This table collects our r2SCAN+D3(BJ)-ATM results for the distance to the site's neighbours and change in volume per atom of 16 tellurium-doped crystals. We run all calculations in the unnamed plane-wave code.

| crystal | crystal structure | defect | mean distance to neighbours (Å) | change in volume (%) |
|---|---|---|---|---|
| K3NaSe2O8 | P-3m1 | Te-doped, cell of 42 atoms | 1.8128 | 1.706 |
| RuP3 | P-1 | Te-doped, cell of 48 atoms | 2.4521 | 1.895 |
| SrCuP | P6_3/mmc | Te-doped, cell of 24 atoms | 2.6074 | 3.386 |
| InSbS | C2/m | Te-doped, cell of 36 atoms | 2.8585 | 1.799 |
| BaIF | P4/nmm | Te-doped, cell of 24 atoms | 3.9781 | 0.527 |
| Cd3SeS2 | Cm | Te-doped, cell of 36 atoms | 2.7712 | 1.139 |
| In3AsPN | P3m1 | Te-doped, cell of 54 atoms | 2.7867 | 1.131 |
| TaWMoS6 | P3m1 | Te-doped, cell of 36 atoms | 2.7091 | 2.329 |
| InSe | P-6m2 | Te-doped, cell of 32 atoms | 2.8034 | 1.530 |
| SrTiO3 | I4/mcm | Te-doped, cell of 40 atoms | 2.0969 | 2.959 |
| La2CuO4 | I4/mmm | Te-doped, cell of 35 atoms | 2.1713 | 2.437 |
| Cu3PS4 | Pmn2_1 | Te-doped, cell of 32 atoms | 2.4851 | 2.759 |
| GaS | R-3m | Te-doped, cell of 52 atoms | 2.6006 | 2.004 |
| Pd3P | Pnma | Te-doped, cell of 32 atoms | 2.6138 | 2.872 |
| CdS | wurtzite | Te-doped, cell of 48 atoms | 2.8401 | 1.412 |
| Bi2Se3 | R-3m | Te-doped, cell of 35 atoms | 3.1724 | 0.924 |

- Of all entries, Te-doped BaIF shows the largest distance to the site's neighbours (3.9781 Å) and Te-doped K3NaSe2O8 the smallest distance to the site's neighbours (1.8128 Å).
- We see change in volume per atom and distance to the site's neighbours move in opposite directions in most rows: a crystal with a larger change in volume per atom usually has a smaller distance to the site's neighbours.
- Te-doped Pd3P and Te-doped K3NaSe2O8 go against this tendency. The change in volume per atom of Te-doped Pd3P is larger (2.872 % against 1.706 %), yet its distance to the site's neighbours is larger (2.6138 Å against 1.8128 Å).